Using VASP with PBEsol, the elastic constant C13, minimum optical phonon frequency and linear thermal expansion coefficient at 300 K were calculated for 11 crystals that contain boron. The table below shows what came out.

| crystal | structure | C13 (GPa) | min. optical phonon at Γ (cm⁻¹) | linear thermal expansion at 300 K (×10⁻⁶/K) |
|---|---|---|---|---|
| GaB2SbAs2 | I-4m2 | 61 | 85.47 | 5.4 |
| Al3BAs4 | R3m | 43 | 55.17 | 5.0 |
| ZrB2 | P6/mmm | 130 | 461.28 | 4.7 |
| Ta3B2 | P4/mbm | 161 | 144.88 | 4.9 |
| AlBPN | R3m | 60 | 194.32 | 3.2 |
| MoB | I4_1/amd | 197 | 164.11 | 5.3 |
| CuBO2 | I-42d | 176 | 106.98 | 9.5 |
| WB | I4_1/amd | 244 | 124.75 | 5.4 |
| InBAs2 | P-4m2 | 59 | 69.05 | 5.5 |
| MoB2 | P6_3/mmc | 96 | 203.20 | 4.0 |
| GaBAs2 | R3m | 42 | 81.43 | 6.2 |

There is a tendency in the table: where the linear thermal expansion coefficient at 300 K is larger, the minimum optical phonon frequency is usually lower. It is a tendency, not a strict law, so some crystals may not follow it. CuBO2 does not follow this pattern. Its linear thermal expansion coefficient at 300 K of 9.5 ×10⁻⁶/K is larger than the 5.0 ×10⁻⁶/K of Al3BAs4, yet its minimum optical phonon frequency, 106.98 cm⁻¹, is higher than that of Al3BAs4 (55.17 cm⁻¹). The crystal with the largest linear thermal expansion coefficient at 300 K is CuBO2 (9.5 ×10⁻⁶/K), and the one with the smallest linear thermal expansion coefficient at 300 K is AlBPN (3.2 ×10⁻⁶/K).